The table below lists the minimum optical phonon frequency, volume per atom and maximum zone-centre phonon frequency without LO shift of 16 crystals that contain aluminium. All values were calculated with PET-OMat-S+D3(BJ) in UPET 0.3.1.

```json
[
  {"crystal": "AlGaBi2 (P-4m2)", "min. optical phonon at Γ (cm⁻¹)": 31.2, "volume per atom (Å³)": 32.339, "max. phonon at Γ, no LO shift (cm⁻¹)": 295.9},
  {"crystal": "InAlSb2 (R3m)", "min. optical phonon at Γ (cm⁻¹)": 28.5, "volume per atom (Å³)": 31.980, "max. phonon at Γ, no LO shift (cm⁻¹)": 306.8},
  {"crystal": "LaAlSe3 (I-4m2)", "min. optical phonon at Γ (cm⁻¹)": 14.4, "volume per atom (Å³)": 29.171, "max. phonon at Γ, no LO shift (cm⁻¹)": 362.6},
  {"crystal": "Al5As4P (I-4)", "min. optical phonon at Γ (cm⁻¹)": 111.2, "volume per atom (Å³)": 22.233, "max. phonon at Γ, no LO shift (cm⁻¹)": 415.6},
  {"crystal": "AlIn2P3 (Imm2)", "min. optical phonon at Γ (cm⁻¹)": 64.1, "volume per atom (Å³)": 23.571, "max. phonon at Γ, no LO shift (cm⁻¹)": 427.9},
  {"crystal": "Al4AsP3 (Amm2)", "min. optical phonon at Γ (cm⁻¹)": 77.3, "volume per atom (Å³)": 20.849, "max. phonon at Γ, no LO shift (cm⁻¹)": 434.4},
  {"crystal": "AlGa4In2P7 (Imm2)", "min. optical phonon at Γ (cm⁻¹)": 48.9, "volume per atom (Å³)": 21.624, "max. phonon at Γ, no LO shift (cm⁻¹)": 448.2},
  {"crystal": "Al5InP6 (C222)", "min. optical phonon at Γ (cm⁻¹)": 84.2, "volume per atom (Å³)": 21.023, "max. phonon at Γ, no LO shift (cm⁻¹)": 451.0},
  {"crystal": "Al5CuS8 (F-43m)", "min. optical phonon at Γ (cm⁻¹)": 122.1, "volume per atom (Å³)": 17.295, "max. phonon at Γ, no LO shift (cm⁻¹)": 463.6},
  {"crystal": "Al2GaP2N (P3m1)", "min. optical phonon at Γ (cm⁻¹)": 78.9, "volume per atom (Å³)": 16.782, "max. phonon at Γ, no LO shift (cm⁻¹)": 573.8},
  {"crystal": "AlIn3Sb3N (R3m)", "min. optical phonon at Γ (cm⁻¹)": 42.2, "volume per atom (Å³)": 27.313, "max. phonon at Γ, no LO shift (cm⁻¹)": 598.8},
  {"crystal": "Al2O3 (R3m)", "min. optical phonon at Γ (cm⁻¹)": 226.7, "volume per atom (Å³)": 9.136, "max. phonon at Γ, no LO shift (cm⁻¹)": 857.4},
  {"crystal": "AlB5P6 (Amm2)", "min. optical phonon at Γ (cm⁻¹)": -195.4, "volume per atom (Å³)": 16.784, "max. phonon at Γ, no LO shift (cm⁻¹)": 1026.5},
  {"crystal": "Y2Al3B3N8 (Pm)", "min. optical phonon at Γ (cm⁻¹)": -387.7, "volume per atom (Å³)": 10.179, "max. phonon at Γ, no LO shift (cm⁻¹)": 1110.9},
  {"crystal": "AlB2PN2 (P-6m2)", "min. optical phonon at Γ (cm⁻¹)": -538.4, "volume per atom (Å³)": 12.995, "max. phonon at Γ, no LO shift (cm⁻¹)": 1244.7},
  {"crystal": "AlB5SbN5 (Cm)", "min. optical phonon at Γ (cm⁻¹)": 52.7, "volume per atom (Å³)": 13.335, "max. phonon at Γ, no LO shift (cm⁻¹)": 1397.1}
]
```

In most cases, a crystal whose maximum zone-centre phonon frequency without LO shift is higher has a volume per atom that is smaller. The tendency does not hold for every pair. Compare AlIn3Sb3N and Al4AsP3: AlIn3Sb3N has the higher maximum zone-centre phonon frequency without LO shift (598.8 cm⁻¹ against 434.4 cm⁻¹), while its volume per atom is larger (27.313 Å³ against 20.849 Å³). Among these crystals, the volume per atom is largest for AlGaBi2 and smallest for Al2O3, with values of 32.339 Å³ and 9.136 Å³ respectively. Beginners should take care when reading the phonon frequencies in this table. A negative entry does not describe an ordinary vibration but stands for an imaginary frequency, which means that the structure is not stable in the form given.